Computed values for crystals of three elements: density of states near the Fermi level and volume per atom

For 8 crystals of three elements, the density of states near the Fermi level and volume per atom were calculated with optB88-vdW, using SIESTA, and are collected in the table below. The mean atomic mass is simply worked out from the formula, not obtained from the calculations.

```
crystal                mean atomic mass (u)  DOS within 0.2 eV of the Fermi level (states/eV per atom)  volume per atom (Å³)
IrMoSi (half-Heusler)                105.42                                                      0.763                  16.9
Si6GeC (Cm)                           31.64                                                      0.085                  18.9
Cd3SnO (Pm-3m)                        94.39                                                      0.426                  20.9
Pt3Te2Se4 (P3m1)                     128.48                                                      0.320                  23.4
Zr2TeS3 (P3m1)                        67.70                                                      0.192                  25.1
Si3Sn4C (P3m1)                        71.39                                                      0.273                  26.0
TaWTe4 (P-6m2)                       145.86                                                      0.503                  27.3
Sn3Te2Se4 (P3m1)                     103.02                                                      0.335                  29.4
```

The mean atomic mass mostly follows the density of states near the Fermi level: crystals with a higher density of states near the Fermi level generally show a higher mean atomic mass. An exception can be seen in Cd3SnO and Pt3Te2Se4. With a density of states near the Fermi level of 0.426 states/eV per atom against 0.320 states/eV per atom, Cd3SnO has the higher density of states near the Fermi level, and still its mean atomic mass is lower: 94.39 u against 128.48 u for Pt3Te2Se4.